**Crystals with the rock-salt structure: Fermi velocity and density of states near the Fermi level**

Listed below are 6 crystals with the rock-salt structure together with their Fermi velocity and density of states near the Fermi level. All values were calculated with rSCAN using GPAW 26.7.0. The calculations were done on structures that had previously been relaxed with r2SCAN.

<table>
<tr><th>crystal</th><th>mean Fermi velocity (×10⁵ m/s)</th><th>DOS within 0.2 eV of the Fermi level (states/eV per atom)</th></tr>
<tr><td>CuBi</td><td>12.3</td><td>0.5</td></tr>
<tr><td>LiO</td><td>2.6</td><td>1.2</td></tr>
<tr><td>TiN</td><td>7.3</td><td>0.4</td></tr>
<tr><td>GaP</td><td>8.1</td><td>0.5</td></tr>
<tr><td>ZrSi</td><td>4.6</td><td>0.2</td></tr>
<tr><td>HgSe</td><td>5.9</td><td>0.5</td></tr>
</table>

The density of states near the Fermi level of LiO, 1.2 states/eV per atom, is the highest value in the table. At the other end, 0.2 states/eV per atom is obtained for ZrSi. The Fermi velocity cannot be told from the density of states near the Fermi level here, since no clear relation between the two is found.